### Table of substitution energy, distance to the site's neighbours and change in volume per atom for manganese-doped crystals that contain carbon

For 7 manganese-doped crystals that contain carbon I ran r2SCAN calculations in VASP. The table shows the resulting substitution energy, distance to the site's neighbours and change in volume per atom.

| crystal | crystal structure | defect | substitution energy (eV) | mean distance to neighbours (Å) | change in volume (%) |
|---|---|---|---|---|---|
| Si5C3 | P-43m | Mn-doped, cell of 32 atoms | 2.5 | 2.228 | -0.55 |
| HfTa2C3 | I4/mmm | Mn-doped, cell of 30 atoms | 3.9 | 2.216 | -1.93 |
| TiTaC2 | P4/mmm | Mn-doped, cell of 32 atoms | 3.1 | 2.189 | -0.26 |
| TiTa2MoC2 | P3m1 | Mn-doped, cell of 24 atoms | 1.4 | 2.115 | -0.79 |
| Cr23C6 | Fm-3m | Mn-doped, cell of 29 atoms | 0.1 | 2.049 | -0.33 |
| SiC | P6_3mc | Mn-doped, cell of 32 atoms | 2.8 | 1.965 | 0.91 |
| CuCSN | R3m | Mn-doped, cell of 32 atoms | 0.6 | 1.921 | 1.03 |

Mn-doped Si5C3 has the largest distance to the site's neighbours in the table at 2.228 Å, and Mn-doped CuCSN has the smallest distance to the site's neighbours at 1.921 Å. In general, the distance to the site's neighbours goes down as the change in volume per atom goes up. Where the change in volume per atom is larger, the distance to the site's neighbours tends to be smaller.

It doesn't hold for every pair. For Mn-doped Si5C3 I get a change in volume per atom of -0.55 % and a distance to the site's neighbours of 2.228 Å, for Mn-doped HfTa2C3 a change in volume per atom of -1.93 % and a distance to the site's neighbours of 2.216 Å, so Mn-doped Si5C3 has the larger change in volume per atom but its distance to the site's neighbours is larger. Averaged over the 3 crystals that contain tantalum, the distance to the site's neighbours is 2.173 Å. For the rest it is 2.041 Å. I treated the defects as neutral and took the pure elements as the reference for exchanged atoms.